### Electron affinity and band gap of films with (110) faces

The table covers 9 films with (110) faces. Its columns give the electron affinity and band gap, as calculated with r2SCAN+D3(BJ) in VASP 6.6.1. Before the calculations, all structures were relaxed with PBE.

| crystal | crystal structure | film | electron affinity (eV) | band gap (eV) |
|---|---|---|---|---|
| ZnO(110) | rock salt | 10.7 Å | 4.922 | 0.28 |
| BAs(110) | zinc blende | 10.2 Å | 4.684 | 0.68 |
| TlAs(110) | – | 9 Å, As at the surface | 4.491 | 0.39 |
| In2SbAs(110) | – | 9 Å, Sb at the surface | 3.854 | 0.85 |
| InSb(110) | – | 9 Å, Sb at the surface | 3.843 | 0.95 |
| AlCuS2(110) | I-42d | 3.8 Å | 3.104 | 2.98 |
| SnC(110) | zinc blende | 9.0 Å, H-capped | 2.708 | 1.97 |
| Li2Te(110) | antifluorite | 11.5 Å | 2.287 | 3.09 |
| Ba2S3(110) | I4_1md | 8.6 Å | 1.811 | 2.49 |

The electron affinity and the band gap tend to move in opposite directions. A larger electron affinity usually goes with a smaller band gap. Compare BAs(110) and TlAs(110). The electron affinity is 4.684 eV for BAs(110) and 4.491 eV for TlAs(110). The band gap is 0.68 eV for BAs(110) and 0.39 eV for TlAs(110). So BAs(110) has the larger electron affinity but the larger band gap. The mean band gap is 0.64 eV for the 3 crystals that contain arsenic. It is 1.96 eV for the rest.